## Calculated band gaps of crystals that contain nitrogen

In this table you will find 18 crystals that contain nitrogen. I computed their band gaps with HSE06@PBE, running GPAW 26.7.0. Before these calculations, the structures had been relaxed with another method, namely PBEsol. The column with the mean atomic mass needs no calculation, since the formula already fixes it.

```
crystal	band gap (eV)	mean atomic mass (u)
B2PN (R3m)	1.031	16.7
InB3N4 (Pm)	1.298	25.4
MgGeN2 (R3m)	1.474	31.2
HfSnN2 (Ima2)	2.153	81.3
Mg4AsNCl2 (I-4m2)	2.167	32.1
MgGa2GeN4 (Pmm2)	2.328	36.6
AlGaInN3 (C2/m)	2.563	42.3
YAl3In2N6 (Cm)	2.596	40.3
Hf2GeN4 (P2_1/m)	2.710	69.4
MgSnN2 (R-3m)	2.997	42.8
NaH2N (Fddd)	3.272	9.8
Zr3Ge3N8 (R3)	3.401	43.1
Sr2BIN2 (R-3m)	3.601	56.8
BaSiN2 (Cmce)	4.185	48.4
AlB3N4 (Pm)	4.209	14.4
AlBN2 (Pmn2_1)	5.560	16.5
Si3N4 (P6_3/m)	5.787	20.0
NaPN2 (I-42d)	6.163	20.5
```

If we sort the table by band gap, B2PN comes at one end with 1.031 eV and NaPN2 at the other with 6.163 eV. In this set, the band gap and the mean atomic mass appear to vary independently of each other. I would single out HfSnN2 and Mg4AsNCl2: close in band gap (2.153 eV, 2.167 eV), clearly apart in mean atomic mass (81.3 u, 32.1 u).